# Computed elastic constant C33, formation energy and minimum optical phonon frequency for a set of crystals that contain titanium

The elastic constant C33, formation energy and minimum optical phonon frequency given below for 8 crystals that contain titanium were obtained from PBEsol calculations performed with the unnamed code.

```
crystal    structure  C33 (GPa)  formation energy (eV/atom)  min. optical phonon at Γ (cm⁻¹)
RbTi2PC         P4mm         59                      -0.429                            63.80
Ti2PdSi2      P4/mbm        230                      -0.870                           111.07
TiNbGe         P-62m        244                      -0.625                           121.08
TiTaSi         P-62m        270                      -0.672                           101.57
Ti6AlInC2     P4/mmm        338                      -0.644                           135.76
ZrHf2TiN4       P4mm        597                      -1.872                           114.91
TiMoCN          P4mm        613                      -0.807                           127.62
ZrTi2WC4       I-4m2        627                      -0.696                           178.65
```

In most cases, a crystal whose minimum optical phonon frequency is higher also has an elastic constant C33 that is higher. A comparison of Ti2PdSi2 and TiTaSi runs against this tendency. Ti2PdSi2 has the higher minimum optical phonon frequency of the two (111.07 cm⁻¹ against 101.57 cm⁻¹), while its elastic constant C33 (230 GPa) is lower than that of TiTaSi (270 GPa). ZrTi2WC4 shows the highest elastic constant C33 of all entries, 627 GPa. At the other end of the range lies RbTi2PC, with 59 GPa.